Calculated band gap and effective electron mass of crystals that contain sulfur

Calculated with LDA in GPAW, the band gap and effective electron mass of 6 crystals that contain sulfur are set out below. All crystal structures were relaxed beforehand with PBEsol. Mean atomic masses are taken from the formulae and do not come from the calculations. Calculations with LDA generally underestimate band gaps relative to measurement.

```
crystal,structure,band gap (eV),mean atomic mass (u),electron mass (mₑ)
Cd6SeS5,P3m1,0.56,76.1,0.1
WS3,Cmce,0.65,70.0,0.4
SiGeSn2Se4S4,C2,1.46,65.2,0.3
Mg3Te2S,I-4m2,1.94,60.0,0.2
K2S,antifluorite,2.03,36.8,0.3
Na3LiGa4S8,P-4,2.47,38.2,0.3
```

On the whole, a higher mean atomic mass goes with a smaller band gap. The tendency does not hold for Na3LiGa4S8 and K2S. Here the crystal with the higher mean atomic mass, Na3LiGa4S8 (38.2 u against 36.8 u), has the larger band gap (2.47 eV against 2.03 eV).